**Work function and density of states near the Fermi level of films that contain phosphorus**

Each row is one of 15 films that contain phosphorus, with its work function and density of states near the Fermi level as calculated with LDA in GPAW. For the structures, we used ones already relaxed with PBE, a separate method from the one used here.

```
crystal         crystal structure                    film  work function (eV)  DOS within 0.2 eV of the Fermi level (states/eV per atom)
ScP(110)                rock salt                  11.3 Å               4.448                                                        0.2
Au2PbP2(110)                 Cmcm                   9.5 Å               4.700                                                        0.3
NbPS(001)                    Immm                  18.0 Å               5.442                                                        0.4
CuSi2P3(11-20)               P3m1                   5.6 Å               5.147                                                        0.4
Ta2Nb2PN3(010)                  –  12 Å, P at the surface               5.124                                                        0.5
Mo4PC3(10-10)                   –  10 Å, P at the surface               5.277                                                        0.5
Mo5P2C3(11-20)                  –   7 Å, P at the surface               4.796                                                        0.6
InP(001)                rock salt                  13.8 Å               4.887                                                        0.6
CuSnP2(110)                 I-42d                   3.9 Å               5.426                                                        0.6
ZrNiP2(100)                P4/nmm                   7.2 Å               4.818                                                        0.7
Cr2AsP(010)                     –   7 Å, P at the surface               4.834                                                        0.8
Cs2ZrAsP(100)                Immm                  10.4 Å               3.071                                                        0.8
VP(11-20)               NiAs type                  11.0 Å               4.759                                                        0.9
TaNbAsP(010)                 Imm2                   5.1 Å               4.686                                                        1.0
CoWP(010)                    Pnma                   3.8 Å               4.848                                                        1.1
```

Of all the crystals here, NbPS(001) gives the largest work function, 5.442 eV, and Cs2ZrAsP(100) the smallest work function, 3.071 eV. There is no obvious connection in this table between the density of states near the Fermi level of a crystal and its work function.